Calculations with r2SCAN in VASP 6.6.1 gave the volume per atom, density and formation energy of 14 crystals of space group R3m, which are listed in the table. The mean atomic mass column followed directly from each formula and was not calculated.

| crystal | mean atomic mass (u) | volume per atom (Å³) | density (g/cm³) | formation energy (eV/atom) |
|---|---|---|---|---|
| Al5SbP2N2 | 34.7 | 17.3 | 3.332 | -0.5283 |
| ScInS2 | 56.0 | 22.8 | 4.085 | -1.5021 |
| In5SbAsP3 | 86.4 | 28.1 | 5.112 | -0.3112 |
| Co2NiRuSi8 | 41.9 | 13.2 | 5.283 | -0.3787 |
| In5P3N2 | 69.5 | 21.5 | 5.378 | -0.0900 |
| CoNiSi3Ge | 45.8 | 13.1 | 5.780 | -0.3045 |
| CdSnTeS | 97.7 | 26.5 | 6.123 | -0.3980 |
| HgCdTe2 | 142.1 | 35.4 | 6.662 | -0.3761 |
| CdHg3S4 | 105.3 | 26.0 | 6.729 | -0.3432 |
| Ge3Sn2Pb2C | 110.2 | 27.1 | 6.762 | 0.4880 |
| MgZrNi2Sb2 | 79.4 | 18.7 | 7.050 | -0.6831 |
| Ti4Co7Si3Ge3 | 53.3 | 12.5 | 7.090 | -0.5689 |
| Hg7Te5Se2 | 157.1 | 33.9 | 7.702 | -0.1945 |
| TiTa2Co9 | 78.3 | 11.5 | 11.302 | -0.0763 |

A higher mean atomic mass tended to go with a larger volume per atom. TiTa2Co9 (mean atomic mass 78.3 u, volume per atom 11.5 Å³) and Al5SbP2N2 (mean atomic mass 34.7 u, volume per atom 17.3 Å³) did not fit: the crystal with the higher mean atomic mass had the smaller volume per atom. The largest volume per atom in the table belonged to HgCdTe2 (35.4 Å³), the smallest to TiTa2Co9 (11.5 Å³). For the 4 entries that contain cobalt, the mean volume per atom came to 12.6 Å³. For the others it came to 25.7 Å³.

Not all of these crystals are necessarily obtainable in practice, and some are purely hypothetical. Calculations of this kind did not settle that question.